## Calculated ionisation energy and minimum direct gap of films that contain selenium

For 7 films that contain selenium, the ionisation energy and minimum direct gap below were computed with PW91 using SIESTA 5.4.2. Each structure was first relaxed with PBE.

```
crystal            crystal structure    film  ionisation energy (eV)  minimum direct gap (eV)
MgZn2SeS2(11-20)                P3m1   7.9 Å                    6.03                    2.710
Zn5SeS4(11-20)                   R3m   5.8 Å                    6.05                    2.621
Sc2Se3(010)                     Pnma   3.8 Å                    6.20                    2.184
Cd5Te2Se2S(11-20)                R3m   8.9 Å                    5.61                    1.454
GeSe2(010)                      Fdd2  16.1 Å                    5.68                    1.030
Ge2SnTe2Se(010)                   Cm   6.3 Å                    4.86                    0.983
GaTlTeSe(100)                 P4/mbm  12.7 Å                    5.44                    0.847
```

- Where the ionisation energy is higher, the minimum direct gap tends to be larger too.
- Compare Sc2Se3(010) and MgZn2SeS2(11-20): the ionisation energy is 6.20 eV against 6.03 eV, so higher for Sc2Se3(010), but the minimum direct gap of Sc2Se3(010), 2.184 eV, is smaller than the 2.710 eV of MgZn2SeS2(11-20).
- Mean minimum direct gap: 1.095 eV for the 3 crystals that contain tellurium, 2.136 eV for the rest.
- Of all entries, MgZn2SeS2(11-20) has the largest minimum direct gap, at 2.710 eV, while GaTlTeSe(100) has the smallest, at 0.847 eV.